For 7 crystals of space group P6_3/mmc I give here the net spin moments per atom. The values come from my own calculations with PBEsol, run in FLEUR. The structures used here had been relaxed beforehand with PBE, not with the method of the calculations themselves. Unlike the other columns, the mean atomic mass comes from the formula and not from any calculation.

```json
[
  {"crystal": "GdAgPb", "net moment per atom (μB)": 2.43, "mean atomic mass (u)": 157},
  {"crystal": "GdHgPb", "net moment per atom (μB)": 2.38, "mean atomic mass (u)": 188},
  {"crystal": "EuCuP", "net moment per atom (μB)": 2.33, "mean atomic mass (u)": 82},
  {"crystal": "Co3Ag", "net moment per atom (μB)": 1.32, "mean atomic mass (u)": 71},
  {"crystal": "Mn3Ge", "net moment per atom (μB)": 1.15, "mean atomic mass (u)": 59},
  {"crystal": "VHI", "net moment per atom (μB)": 1.00, "mean atomic mass (u)": 60},
  {"crystal": "MnZn3", "net moment per atom (μB)": 0.78, "mean atomic mass (u)": 63}
]
```

On the whole, the net spin moment per atom is larger where the mean atomic mass is higher. Compare MnZn3 and Mn3Ge. Although the mean atomic mass of MnZn3 (63 u) is higher than that of Mn3Ge (59 u), the net spin moment per atom of MnZn3 (0.78 μB) is smaller than that of Mn3Ge (1.15 μB). Of the crystals listed, GdAgPb has the largest net spin moment per atom, 2.43 μB, and MnZn3 the smallest, 0.78 μB.